# Values of ionisation energy, band gap and electron affinity across sheets that contain scandium

Below are calculated ionisation energy, band gap and electron affinity for 9 sheets that contain scandium. The method throughout is HSE06, and the code is VASP 6.6.1. The crystal structures were relaxed beforehand with PBEsol, not with the method used for these values.

| crystal | ionisation energy (eV) | band gap (eV) | electron affinity (eV) |
|---|---|---|---|
| Sc2SeS2 | 6.970 | 2.22 | 4.75 |
| Sc2Te3 | 5.614 | 1.14 | 4.47 |
| ScBiTe2Se | 5.676 | 1.31 | 4.37 |
| Sc2SnTe4 | 5.227 | 1.00 | 4.22 |
| ScInSb4Se8Br2 | 5.834 | 1.78 | 4.06 |
| Sc2ZnSe4 | 5.749 | 1.78 | 3.97 |
| Sc2CdSe4 | 5.822 | 2.08 | 3.75 |
| MgSc2Se4 | 6.033 | 2.31 | 3.72 |
| ScCl3 | 9.089 | 5.53 | 3.56 |

Where the ionisation energy is higher, the band gap is usually larger too. For Sc2SeS2 and MgSc2Se4 the rule breaks down. The ionisation energy is 6.970 eV for Sc2SeS2 and 6.033 eV for MgSc2Se4, while the band gap is 2.22 eV for Sc2SeS2 and 2.31 eV for MgSc2Se4, so the band gap of Sc2SeS2 is smaller. Of all the entries, ScCl3 has the largest band gap, at 5.53 eV, and Sc2SnTe4 has the smallest, at 1.00 eV.